# Crystals that contain aluminium: computed formation energy and volume per atom

Calculations with LDA, carried out in Quantum ESPRESSO 7.5, give the formation energy and volume per atom of the 8 crystals that contain aluminium listed below.

| crystal | structure | formation energy (eV/atom) | volume per atom (Å³) |
|---|---|---|---|
| Al4GaInN6 | P3m1 | −1.2551 | 11.1 |
| AlBPN | P3m1 | −0.9283 | 11.2 |
| Be2AlRh3 | P-3m1 | −0.7873 | 11.2 |
| Al7Co2Ni5 | P2/m | −0.6680 | 11.2 |
| SrAl2H2 | P-3m1 | −0.4273 | 15.4 |
| NbAlCo2 | P4/mmm | −0.3959 | 12.1 |
| AlP | WC type | −0.1809 | 16.1 |
| Al3In | Cu3Au type | 0.1309 | 18.2 |

Of all the entries, Al3In reaches the largest volume per atom and Al4GaInN6 the smallest volume per atom, at 18.2 Å³ and 11.1 Å³ respectively. In most cases, a crystal with a larger volume per atom also has a higher formation energy. SrAl2H2 and NbAlCo2 run against this tendency: the volume per atom of SrAl2H2 is larger (15.4 Å³ against 12.1 Å³), yet its formation energy is lower (−0.4273 eV/atom against −0.3959 eV/atom). For Al4GaInN6, the volume per atom is 11.1 Å³ and the formation energy is −1.2551 eV/atom. For Al7Co2Ni5, the volume per atom is nearly the same at 11.2 Å³, while the formation energy is clearly different at −0.6680 eV/atom.